### Maximum atomic spin moment and formation energy for crystals that contain aluminium: calculated values

For 12 crystals that contain aluminium, we calculated maximum atomic spin moment and formation energy with PBEsol as implemented in GPAW 26.7.0, and the results are collected below. The mean atomic mass column is not a result of the calculations but follows from the formula.

| crystal | structure | mean atomic mass (u) | max. spin moment of an atom (μB) | formation energy (eV/atom) |
|---|---|---|---|---|
| AlCuSnO4 | Imma | 39 | 0.3 | -1.68 |
| LiAlFe4Se8 | F-43m | 64 | 0.9 | -0.40 |
| TiTa8AlC6 | P-6m2 | 100 | 0.2 | -0.59 |
| Al2CoNi3 | P4mm | 48 | 0.6 | -0.37 |
| AlCo3Cu4 | P3m1 | 57 | 1.7 | 0.08 |
| AlFe3H | Pm-3m | 39 | 2.1 | -0.21 |
| Mn4Al5Co | P4/mmm | 41 | 2.2 | -0.30 |
| Mn4Al8Co2CuAu | Fmmm | 51 | 2.1 | -0.32 |
| Al4CoNi2Rh | Imma | 48 | 0.4 | -0.72 |
| MnAlPb | P4/nmm | 96 | 2.3 | 0.13 |
| MnAl2 | P4/mmm | 36 | 1.3 | -0.17 |
| AlCoCuRu | F-43m | 63 | 1.0 | -0.07 |

There is a clear tendency in the table for a larger maximum atomic spin moment to come with a higher formation energy. The tendency does not hold for Mn4Al8Co2CuAu and AlCoCuRu. The maximum atomic spin moment is 2.1 μB for Mn4Al8Co2CuAu and 1.0 μB for AlCoCuRu, while the formation energy is -0.32 eV/atom and -0.07 eV/atom respectively, so the formation energy of Mn4Al8Co2CuAu is lower. The same thing happens with Mn4Al5Co and AlCo3Cu4. Here Mn4Al5Co has the larger maximum atomic spin moment, 2.2 μB against 1.7 μB, yet its formation energy is lower: -0.30 eV/atom for Mn4Al5Co and 0.08 eV/atom for AlCo3Cu4.